Calculated work function and density of states near the Fermi level of 9 films that contain aluminium are collected in the table. All values were obtained with optB86b-vdW in VASP 6.6.1. Prior to these calculations, the structures were relaxed with r2SCAN.

```
crystal,crystal structure,film,work function (eV),DOS within 0.2 eV of the Fermi level (states/eV per atom)
Al5Ag(100),C2/m,14.0 Å,4.16,0.39
Hf2AlN(11-20),P6_3/mmc,7.9 Å,3.56,0.61
NaAlGe(100),P4/nmm,12.4 Å,3.41,0.09
AlPt(001),P2_13,9.7 Å,4.69,0.30
Lu2AlGaB8(010),Amm2,13.8 Å,4.34,0.27
Al5Co2NiIr2(110),P2/m,10.6 Å,4.59,0.55
Al4CoIr2(0001),R-3m,19.9 Å,4.57,0.51
Zr3Al(0001),P6_3/mmc,10.0 Å,4.18,1.52
AlCuAg(100),Imm2,9.1 Å,4.47,0.39
```

Zr3Al(0001) has the highest density of states near the Fermi level in the table, and NaAlGe(100) has the lowest density of states near the Fermi level. In this table, the density of states near the Fermi level and the work function vary largely independently of each other.